# Calculated Poisson's ratio and mean nearest-neighbour distance of crystals of three elements

This data set lists the Poisson's ratio and mean nearest-neighbour distance of 9 crystals of three elements, all calculated with PET-MAD-S 1.6 in UPET.

| crystal | Poisson's ratio | mean nearest-neighbour distance (Å) |
|---|---|---|
| ZrSi2C3 (P3m1) | 0.34 | 1.9307 |
| IrWO5 (Amm2) | 0.32 | 1.8805 |
| PdPtSi2 (Pmc2_1) | 0.31 | 2.4312 |
| Ru2SiGe (P2_1) | 0.31 | 2.4036 |
| CdPb3S4 (Pm-3m) | 0.29 | 2.9361 |
| VMoC2 (P4/mmm) | 0.28 | 2.1347 |
| Sn2SN (P4/mmm) | 0.28 | 2.6665 |
| ZnSnSb2 (I-42d) | 0.27 | 2.6879 |
| Mg2PbSe3 (P-3m1) | 0.25 | 2.8153 |

Among the crystals listed, the highest Poisson's ratio belongs to ZrSi2C3 (0.34) and the lowest Poisson's ratio to Mg2PbSe3 (0.25). In general, the Poisson's ratio runs against the mean nearest-neighbour distance: where the mean nearest-neighbour distance is larger, the Poisson's ratio is usually lower.

An example that runs the other way is PdPtSi2, whose mean nearest-neighbour distance of 2.4312 Å is larger than the 2.1347 Å of VMoC2, while its Poisson's ratio, 0.31, is higher than the 0.28 found for VMoC2. The mean Poisson's ratio is 0.32 among the 3 crystals that contain silicon and 0.28 among the rest.